We calculated the effective electron mass and band gap of 7 crystals that contain nitrogen with BLYP in SIESTA 5.4.2, and the table summarizes the results. We took the structures as relaxed with r2SCAN and did not relax them again. The mean atomic mass in the table is not a result of the calculations. It follows directly from the formula.

<table>
<tr><th>crystal</th><th>structure</th><th>electron mass (mₑ)</th><th>band gap (eV)</th><th>mean atomic mass (u)</th></tr>
<tr><td>Ga3In2N5</td><td>R3m</td><td>0.1</td><td>0.3</td><td>50.88</td></tr>
<tr><td>YSc6InN8</td><td>C2/m</td><td>0.3</td><td>0.5</td><td>36.59</td></tr>
<tr><td>YAl5N6</td><td>P4/mmm</td><td>0.2</td><td>0.7</td><td>25.65</td></tr>
<tr><td>Al5InN6</td><td>P4/mmm</td><td>0.5</td><td>2.2</td><td>27.81</td></tr>
<tr><td>Sc3Al2GaN6</td><td>Cm</td><td>0.8</td><td>2.4</td><td>28.55</td></tr>
<tr><td>Al5GaN6</td><td>P4/mmm</td><td>0.6</td><td>2.6</td><td>24.06</td></tr>
<tr><td>Si3N4</td><td>Fd-3m</td><td>0.4</td><td>3.6</td><td>20.04</td></tr>
</table>

The effective electron mass ranges from 0.1 mₑ for Ga3In2N5 to 0.8 mₑ for Sc3Al2GaN6. Crystals with a larger effective electron mass mostly have a larger band gap as well, though this is a tendency and not a strict rule.

Sc3Al2GaN6 and Si3N4 go against this trend. Sc3Al2GaN6 has the larger effective electron mass of the two (0.8 mₑ against 0.4 mₑ), yet its band gap (2.4 eV) is smaller than that of Si3N4 (3.6 eV). If we separate out the 4 crystals that contain aluminium, their mean effective electron mass comes to 0.5 mₑ, against 0.3 mₑ for the rest. As a rule, the band gaps obtained with BLYP come out smaller than those measured.